## Computed values of volume per atom and maximum zone-centre phonon frequency without LO shift for crystals of space group R-3m that contain oxygen

The table below lists the volume per atom and maximum zone-centre phonon frequency without LO shift of 14 crystals of space group R-3m that contain oxygen, all of which were calculated with PET-OMat-S in UPET.

| crystal | volume per atom (Å³) | max. phonon at Γ, no LO shift (cm⁻¹) |
|---|---|---|
| CoPdO2 | 10.5 | 683.55 |
| EuMnO2 | 13.9 | 395.22 |
| ScAuO2 | 14.2 | 633.12 |
| InAgO2 | 15.4 | 563.61 |
| AlInAu2O4 | 13.3 | 660.42 |
| Li4TaRh3O8 | 10.0 | 563.24 |
| Li3VNi3O8 | 9.6 | 651.66 |
| Co2Ni3O5 | 9.6 | 535.74 |
| Li3PdOs3O8 | 10.6 | 505.03 |
| LuOF | 12.4 | 496.07 |
| CuAg2O2 | 12.5 | 375.00 |
| LuAgO2 | 15.7 | 598.90 |
| ScOF | 11.2 | 519.58 |
| PtGeO2 | 12.7 | 478.20 |

In terms of volume per atom, CoPdO2 and Li3PdOs3O8 are almost the same (10.5 Å³ against 10.6 Å³), whereas their maximum zone-centre phonon frequency without LO shift is clearly different (683.55 cm⁻¹ against 505.03 cm⁻¹). Comparing the volume per atom with the maximum zone-centre phonon frequency without LO shift, no clear relation between the two can be seen for these crystals. Taking only the 3 crystals that contain silver, the mean volume per atom is 14.5 Å³, while for the remaining crystals it is 11.6 Å³.